Effective hole mass, effective electron mass and minimum direct gap of crystals of space group P3m1

Below are 12 crystals of space group P3m1. The columns give their effective hole mass, effective electron mass and minimum direct gap. These values come from RPBE calculations in GPAW 26.7.0. The geometry of each crystal was first relaxed with PBEsol. The mean atomic mass is a property of the formula. The calculations do not produce it.

| crystal | mean atomic mass (u) | hole mass (mₑ) | electron mass (mₑ) | minimum direct gap (eV) |
|---|---|---|---|---|
| InAlSb2 | 96.33 | 0.110 | 0.055 | 0.57 |
| Ga2InAsP2 | 65.19 | 0.150 | 0.074 | 0.87 |
| Zn3Te2Se | 88.39 | 0.218 | 0.112 | 0.85 |
| AlGaInP3 | 50.74 | 0.264 | 0.145 | 1.28 |
| InAlN2 | 42.45 | 0.408 | 0.148 | 1.00 |
| Zn4TeS3 | 60.66 | 0.294 | 0.159 | 0.47 |
| ZnBeTeSe | 70.24 | 0.309 | 0.216 | 1.30 |
| Mg2ZnCdO4 | 36.30 | 1.190 | 0.259 | 1.12 |
| AlInP2 | 50.94 | 0.316 | 0.405 | 1.78 |
| B2PN | 16.65 | 0.315 | 0.418 | 0.91 |
| ScGaSb2 | 89.55 | 0.167 | 0.729 | 0.62 |
| ScGaP2 | 44.16 | 0.342 | 0.824 | 1.58 |

The largest effective hole mass belongs to Mg2ZnCdO4, with 1.190 mₑ. The smallest belongs to InAlSb2, with 0.110 mₑ. The effective hole mass mostly falls as the mean atomic mass grows. A few crystals may break this pattern. An exception: Zn3Te2Se has a mean atomic mass of 88.39 u, above the 65.19 u of Ga2InAsP2. Its effective hole mass, 0.218 mₑ, is larger than the 0.150 mₑ of Ga2InAsP2. InAlN2 and B2PN are also an exception. InAlN2 has the higher mean atomic mass, with 42.45 u against 16.65 u. Yet its effective hole mass is larger, with 0.408 mₑ against 0.315 mₑ. Split the table by whether the crystals contain zinc. The 4 that do have a mean effective hole mass of 0.503 mₑ. The rest have 0.259 mₑ.